### How crystals that contain zinc differ in density and volume per atom

The table below lists the density and volume per atom of 16 crystals that contain zinc, all calculated with PW91 in VASP 6.6.1.

| crystal | density (g/cm³) | volume per atom (Å³) |
|---|---|---|
| Y2Zn2AuPt (P4mm) | 9.61 | 20.170 |
| Zn4PtTe4Se (P4mm) | 7.10 | 24.467 |
| ZnGeN2 (Pmn2_1) | 5.76 | 11.970 |
| HfZn2 (cubic Laves) | 10.36 | 16.523 |
| ZnCdTe2 (P-4m2) | 5.49 | 32.770 |
| ZnPt (P4/mmm) | 14.71 | 14.701 |
| TiZn (CsCl type) | 6.05 | 15.549 |
| ZnFeO2 (P4/mmm) | 6.24 | 10.201 |
| ZnCdSe2 (P-4m2) | 5.24 | 26.579 |
| Li3Zn (Fm-3m) | 2.17 | 16.464 |
| ZnNiCu2 (P4/mmm) | 8.63 | 12.077 |
| Na2VZnO4 (P-6m2) | 3.52 | 13.359 |
| Ti4ZnAu (C2/m) | 7.50 | 16.756 |
| ZnPt3 (Cu3Au type) | 17.67 | 15.284 |
| MgZnSnO4 (Imma) | 5.47 | 11.809 |
| YZnPt (I4mm) | 9.88 | 19.569 |

In this table, density and volume per atom show no clear relation to each other. Density is simply the mean atomic mass divided by the volume per atom. With the mass in u and the volume in Å³, multiplying by 1.6605 gives the density in g/cm³. ZnCdTe2 and MgZnSnO4 have nearly the same density, 5.49 g/cm³ and 5.47 g/cm³, but clearly different volumes per atom: 32.770 Å³ and 11.809 Å³.